**Films that contain oxygen compared by density of states near the Fermi level and mean nearest-neighbour distance**

The 6 films that contain oxygen in the table below are compared by their density of states near the Fermi level and mean nearest-neighbour distance. Every entry is a calculated value, obtained with r2SCAN+D3(BJ) as implemented in the unnamed plane-wave code.

| crystal | crystal structure | film | DOS within 0.2 eV of the Fermi level (states/eV per atom) | mean nearest-neighbour distance (Å) |
|---|---|---|---|---|
| Ti2AlO5(001) | Cmcm | 14.5 Å | 0.522 | 1.854 |
| Ti6NO2(11-20) | P-31m | 5.1 Å | 1.232 | 1.999 |
| Sc6In2O(111) | Fm-3m | 20.5 Å | 1.168 | 2.419 |
| Sr2Cu3O5(100) | Cmmm | 7.8 Å | 0.722 | 1.994 |
| Zr3O2(10-11) | R-3c | 9.2 Å | 0.547 | 2.183 |
| IrO2(110) | rutile | 12.6 Å | 0.539 | 1.948 |

Among these crystals, Ti6NO2(11-20) has the highest density of states near the Fermi level, at 1.232 states/eV per atom, and Ti2AlO5(001) the lowest, at 0.522 states/eV per atom. A larger mean nearest-neighbour distance usually goes along with a higher density of states near the Fermi level, although the pattern is not strict.

The tendency does not hold everywhere. For Sc6In2O(111), the mean nearest-neighbour distance is 2.419 Å, above the 1.999 Å of Ti6NO2(11-20), but the density of states near the Fermi level of Sc6In2O(111), 1.168 states/eV per atom, is lower than that of Ti6NO2(11-20), 1.232 states/eV per atom. A close match in mean nearest-neighbour distance does not guarantee a close match in density of states near the Fermi level. Ti6NO2(11-20) and Sr2Cu3O5(100) lie at 1.999 Å and 1.994 Å in the one, yet at 1.232 states/eV per atom and 0.722 states/eV per atom in the other.